Calculated lattice parameter a and elastic constant C44 of 12 crystals of space group P4/nmm are collected in the table. All values were obtained with PBE+D3(BJ) in VASP.

| crystal | a (Å) | C44 (GPa) |
|---|---|---|
| LiInO2 | 3.32 | 32 |
| ZrSiTe | 3.69 | 68 |
| SnO | 3.84 | 30 |
| ZrGeTe | 3.85 | 80 |
| LuBiS2O | 3.86 | 12 |
| LiBiSO | 3.89 | 38 |
| YBiS2O | 3.90 | 14 |
| BiClO | 3.91 | 26 |
| BiBrO | 3.94 | 21 |
| BiIO | 4.00 | 15 |
| Bi2Te2O | 4.20 | 6 |
| LaBiTe2O | 4.27 | 8 |

The highest elastic constant C44 in the set belongs to ZrGeTe, at 80 GPa, while Bi2Te2O has the lowest elastic constant C44, at 6 GPa. The lattice parameter a mostly decreases as the elastic constant C44 increases. The trend does not hold for ZrGeTe and LiInO2. Although the elastic constant C44 of ZrGeTe is higher (80 GPa compared with 32 GPa), its lattice parameter a is larger, at 3.85 Å against 3.32 Å. For the 8 crystals that contain bismuth, the mean elastic constant C44 is 18 GPa. The remaining crystals average 52 GPa. Going down the group (BiClO 26 GPa, BiBrO 21 GPa, BiIO 15 GPa), the elastic constant C44 decreases at every step.